**Computed mean nearest-neighbour distance, ionisation energy, band gap and surface energy of films with (11-20) faces**

The table below collects the mean nearest-neighbour distance, ionisation energy, band gap and surface energy of 15 films with (11-20) faces, all of which were calculated at the PBEsol level with VASP.

```
crystal            crystal structure    film  mean nearest-neighbour distance (Å)  ionisation energy (eV)  band gap (eV)  surface energy (J/m²)
MgS(11-20)                  wurtzite  18.1 Å                               2.4169                   6.517           3.35                    0.6
MgScGaO4(11-20)                  R3m   6.6 Å                               1.9243                   5.917           3.24                    1.2
LuYO3(11-20)                    P3m1   3.6 Å                               2.0716                   4.711           2.82                    1.4
La2SO2(11-20)                  P-3m1   6.0 Å                               2.4174                   4.035           2.27                    1.0
Mg2ZnS3(11-20)                 P-3m1   3.6 Å                               2.3077                   5.492           1.96                    0.6
ScGaHgO4(11-20)                  R3m   6.7 Å                               1.9680                   6.345           1.63                    0.7
ScGaN2(11-20)                   P3m1   5.0 Å                               1.9292                   4.473           1.55                    1.6
CdTe(11-20)                 wurtzite  11.5 Å                               2.7745                   5.357           1.49                    0.2
TaCuO3(11-20)                   R-3c   7.8 Å                               1.8788                   5.715           1.36                    1.1
GaIn2SbAs2(11-20)               P3m1   4.3 Å                               2.5436                   5.077           1.33                    0.4
Cd4HgSe4S(11-20)                 R3m   6.4 Å                               2.5612                   5.575           1.30                    0.3
ZnAlAsSe(11-20)                  R3m   6.0 Å                               2.4087                   5.557           0.98                    0.6
Ga3Sb2As(11-20)                 P3m1   8.5 Å                               2.5398                   4.665           0.64                    0.5
CaAgAs(11-20)               P6_3/mmc   4.4 Å                               2.7073                   4.085           0.50                    0.9
Al2AsP(11-20)                    R3m   5.9 Å                               2.3694                   5.466           0.26                    0.9
```

The data suggest that the mean nearest-neighbour distance is generally smaller in crystals whose surface energy is higher. One pair that goes against it is La2SO2(11-20) and Mg2ZnS3(11-20). Although La2SO2(11-20) has the higher surface energy, 1.0 J/m² compared with 0.6 J/m², its mean nearest-neighbour distance of 2.4174 Å is larger than the 2.3077 Å of Mg2ZnS3(11-20). Likewise, CaAgAs(11-20) has a higher surface energy than MgS(11-20), with 0.9 J/m² against 0.6 J/m², but its mean nearest-neighbour distance of 2.7073 Å is nonetheless larger than that of MgS(11-20), which is 2.4169 Å. Averaged over the 3 crystals that contain scandium, the surface energy is 1.2 J/m², while the other crystals average 0.7 J/m². Of the crystals in the table, ScGaN2(11-20) has the highest surface energy, at 1.6 J/m², while CdTe(11-20) has the lowest, at 0.2 J/m².